I calculated the Poisson's ratio and lattice parameter b of 12 crystals of space group P2/m that contain nitrogen with PET-MAD-S 1.6, using UPET, and the values are collected in the table below.

| crystal | Poisson's ratio | b (Å) |
|---|---|---|
| Ti2TaNbN4 | 0.29 | 3.0306 |
| Ti2NbMoN4 | 0.29 | 2.9995 |
| ZrHfTiRuN4 | 0.28 | 3.2199 |
| HfTi2NbN4 | 0.27 | 3.0724 |
| Sc2InBN4 | 0.27 | 3.3732 |
| Hf2TiN2 | 0.25 | 3.1605 |
| ZrMo3N4 | 0.24 | 2.9310 |
| ZrHfTi2N4 | 0.24 | 3.1212 |
| Y2ScInN4 | 0.24 | 3.3655 |
| HfNbMo2N4 | 0.23 | 2.9490 |
| YSc2InN4 | 0.22 | 3.2876 |
| YSc2Al3N6 | 0.19 | 3.0873 |

I looked for a trend between Poisson's ratio and lattice parameter b, but the values look scattered. The spread in lattice parameter b is set by Sc2InBN4, at 3.3732 Å, and ZrMo3N4, at 2.9310 Å.